Calculations with LDA in GPAW 26.7.0 with local orbitals gave the electron affinity and ionisation energy of 6 single layers, which are collected in this table. The geometries used here came from an earlier relaxation with r2SCAN.

| crystal | electron affinity (eV) | ionisation energy (eV) |
|---|---|---|
| ZrPbBr6 | 4.35 | 6.97 |
| InSe | 4.56 | 5.92 |
| CdMoTeO6 | 5.12 | 8.19 |
| CdMoSeO6 | 5.47 | 8.59 |
| MgGeBr6 | 5.58 | 7.10 |
| CdMoSO6 | 6.16 | 8.92 |

In most cases, a higher ionisation energy went with a larger electron affinity. ZrPbBr6 and InSe went against this. With an ionisation energy of 6.97 eV, ZrPbBr6 exceeded InSe, at 5.92 eV, yet the electron affinity of ZrPbBr6 was 4.35 eV and thus smaller than the 4.56 eV of InSe. Of the crystals in the table, CdMoSO6 had the highest ionisation energy, at 8.92 eV, and InSe the lowest, at 5.92 eV.